Surface energy, density of states near the Fermi level and net spin moment per atom computed for a set of films that contain ruthenium

This table collects calculated surface energy, density of states near the Fermi level and net spin moment per atom for 12 films that contain ruthenium, obtained with PBEsol in SIESTA 5.4.2.

```
crystal,crystal structure,film,surface energy (J/m²),DOS within 0.2 eV of the Fermi level (states/eV per atom),net moment per atom (μB)
Mn2RuSi(110),F-43m,4.0 Å,3.0,1.2,1.7
Ta2CoRu(110),P4/mmm,6.4 Å,2.6,0.8,0.1
Al4CoPtRu2(110),P4/mmm,4.2 Å,2.5,1.1,0.2
CoRu(11-20),R-3m,3.9 Å,3.3,1.9,0.8
Co3Ru(0001),P6_3/mmc,8.0 Å,3.0,1.8,0.9
CoCu2Ru(11-20),P3m1,7.7 Å,2.7,1.0,0.5
Ni2Cu2Ru(001),C2/m,8.1 Å,2.5,1.1,0.3
AlNiRu(001),Cmcm,3.8 Å,2.5,1.2,0.3
TiRuO4(010),Cmmm,13.2 Å,0.8,0.5,0.1
FeRu2Si(110),Heusler,4.2 Å,2.8,1.3,0.8
Co2RhRu2(11-20),R3m,5.2 Å,3.1,1.6,0.6
CrRu2Si(110),Heusler,8.3 Å,2.8,0.9,0.5
```

Crystals with a larger net spin moment per atom tend to have a higher surface energy. Mn2RuSi(110) has a larger net spin moment per atom than CoRu(11-20), 1.7 μB against 0.8 μB. Its surface energy is nevertheless lower, 3.0 J/m² against 3.3 J/m². The tendency likewise fails for Ni2Cu2Ru(001) and Ta2CoRu(110). With 0.3 μB, Ni2Cu2Ru(001) exceeds Ta2CoRu(110) (0.1 μB) in net spin moment per atom, yet the surface energy of Ni2Cu2Ru(001) (2.5 J/m²) is lower than that of Ta2CoRu(110) (2.6 J/m²). Averaged over the 3 crystals that contain silicon, the net spin moment per atom is 1.0 μB. The remaining crystals average 0.4 μB.